**Table of band gaps for crystals of space group P6_3/mmc**

For 6 crystals of space group P6_3/mmc, the band gaps were computed with optB88-vdW using Quantum ESPRESSO 7.5, and the results are collected in the following table. These calculations start from structures relaxed with a different method, PBEsol. Unlike the other columns, the mean atomic mass is obtained directly from the composition.

```
crystal,mean atomic mass (u),band gap (eV)
TiO2,27,3.39
GeO2,35,2.76
InTlS2,96,0.21
TaSn,150,0.00
MoN,55,0.00
WN,99,0.00
```

When the crystals are compared in pairs, the one with the larger band gap usually has the lower mean atomic mass. A counterexample is InTlS2, whose band gap (0.21 eV) is larger than that of MoN (0.00 eV) but whose mean atomic mass (96 u) is higher than the value for MoN (55 u).